The table collects r2SCAN-L results from VASP for the densities of states near the Fermi level of 14 crystals that contain tin. A relaxation with r2SCAN provides the crystal structures used here. The calculations do not produce the mean atomic mass, which follows from the chemical formula.

| crystal | structure | DOS within 0.2 eV of the Fermi level (states/eV per atom) | mean atomic mass (u) |
|---|---|---|---|
| AuSn | Cmcm | 0.45 | 158 |
| AuSn | CsCl type | 0.43 | 158 |
| AuSn | NiAs type | 0.33 | 158 |
| AuSn | P2_1/m | 0.41 | 158 |
| RuSn2 | I4/mcm | 0.63 | 113 |
| La2Ni2Sn | P4/mbm | 0.73 | 103 |
| Ni3Sn4 | C2/m | 0.42 | 93 |
| Ge5Sn3 | R3m | 0.10 | 90 |
| HfTi5Sn4 | P4/m | 0.91 | 89 |
| Cu3Sn | Pmmn | 0.27 | 77 |
| Ni3Cu3Sn2 | Pm | 0.48 | 76 |
| Ni3Sn | I4/mmm | 0.93 | 74 |
| Ti3Sn | P6_3/mmc | 1.10 | 66 |
| GaSnH5 | Immm | 0.16 | 28 |

Ti3Sn has the highest density of states near the Fermi level in the table (1.10 states/eV per atom), and Ge5Sn3 has the lowest density of states near the Fermi level (0.10 states/eV per atom). The mean atomic mass and the density of states near the Fermi level show no clear relation in this table. The density of states near the Fermi level separates Ge5Sn3 (0.10 states/eV per atom) clearly from HfTi5Sn4 (0.91 states/eV per atom), even though their values of mean atomic mass are nearly equal at 90 u and 89 u.